The formation energy and density of states near the Fermi level of 12 crystals that contain nickel have been calculated with PW91, using SIESTA 5.4.2. The results are collected in the following table. The mean atomic mass in the table is not a result of the calculations but follows from the formula.

```
crystal      structure  formation energy (eV/atom)  DOS within 0.2 eV of the Fermi level (states/eV per atom)  mean atomic mass (u)
Li2NiAuO4        I-4m2                       -0.99                                                      0.300                  41.7
NiPt3Si3Ge          Pm                       -0.52                                                      0.296                 100.1
CoNi2PtSi4          Pm                       -0.52                                                      0.281                  60.5
ZrNi              Cmcm                       -0.49                                                      0.711                  75.0
Al2NiCu         P4/mmm                       -0.45                                                      0.225                  44.1
CoNi2AuSi4          Pm                       -0.29                                                      0.326                  60.7
Li2InNi          F-43m                       -0.18                                                      0.483                  46.8
Ni4CuAgSn2        R-3m                       -0.03                                                      0.574                  80.5
Fe2Co2NiPd3       P2/m                        0.00                                                      0.896                  75.9
Ni2AuSn           Amm2                        0.04                                                      0.734                 108.3
Ni2CuIr           Pmmm                        0.05                                                      1.488                  93.3
Ni3PtPb4           R3m                        0.28                                                      0.574                 150.0
```

Of all entries, Ni2CuIr has the highest density of states near the Fermi level, at 1.488 states/eV per atom, while Al2NiCu has the lowest, at 0.225 states/eV per atom. Where the density of states near the Fermi level is higher, the formation energy is mostly higher too. An exception is found in Li2NiAuO4 and Al2NiCu: the density of states near the Fermi level of Li2NiAuO4 is higher (0.300 states/eV per atom against 0.225 states/eV per atom), yet its formation energy is lower (-0.99 eV/atom against -0.45 eV/atom). A further exception is found for ZrNi and Li2InNi: the density of states near the Fermi level of ZrNi is higher (0.711 states/eV per atom against 0.483 states/eV per atom), yet its formation energy is lower (-0.49 eV/atom against -0.18 eV/atom). A mean density of states near the Fermi level of 0.301 states/eV per atom is found for the 3 crystals that contain silicon, compared with 0.665 states/eV per atom for the rest.